Calculated values of mean nearest-neighbour distance, density and density of states near the Fermi level: crystals of space group Pm-3m that contain selenium

The following values of mean nearest-neighbour distance, density and density of states near the Fermi level for 7 crystals of space group Pm-3m that contain selenium are calculated, not measured. The calculations used PBEsol as implemented in VASP. The mean atomic mass column is derived from the formula, not from the calculations.

```
crystal,mean nearest-neighbour distance (Å),mean atomic mass (u),density (g/cm³),DOS within 0.2 eV of the Fermi level (states/eV per atom)
Zn4Se3S,2.61,66.3,6.2,0.3
Zn4TeSe3,2.69,78.3,6.7,0.4
Mn4Te3Se,2.77,85.2,6.6,0.7
Zn4Te3Se,2.79,90.4,6.9,0.5
In4Se3S,2.88,91.0,6.3,0.5
Cd4TeSe3,2.87,101.8,7.2,0.3
Cd4Te3Se,2.96,113.9,7.3,0.4
```

The largest mean nearest-neighbour distance here belongs to Cd4Te3Se (2.96 Å), and the smallest to Zn4Se3S (2.61 Å). There is a broad tendency for the mean nearest-neighbour distance and the mean atomic mass to rise together, with some exceptions. In4Se3S and Cd4TeSe3 run against this trend. The mean nearest-neighbour distance of In4Se3S is larger (2.88 Å versus 2.87 Å), while its mean atomic mass is lower (91.0 u versus 101.8 u).